**Crystals that contain selenium: band gap and density**

This table gives band gap and density for 8 crystals that contain selenium. Calculations done in GPAW 26.7.0 at the r2SCAN level.

```
crystal                band gap (eV)  density (g/cm³)
GaSe (rock salt)                 0.0             6.08
PbSe (zinc blende)               0.8             5.94
Zn2TeSe (P-4m2)                  1.5             5.53
Zn3CdSe4 (P-4m2)                 1.6             5.40
Ta2Se5 (C2/m)                    0.0             5.23
MnBeSe2 (P-4m2)                  1.1             4.36
CsNaSe (half-Heusler)            2.0             3.20
Mg4Se3S (P-43m)                  3.4             3.00
```

The density of GaSe is the highest here, 6.08 g/cm³. That of Mg4Se3S is the lowest, 3.00 g/cm³. Where the band gap is larger, the density is mostly lower. Zn2TeSe and Ta2Se5 go against this. Band gap: 1.5 eV for Zn2TeSe, 0.0 eV for Ta2Se5. Density: 5.53 g/cm³ for Zn2TeSe, 5.23 g/cm³ for Ta2Se5. So Zn2TeSe has the larger band gap but the higher density.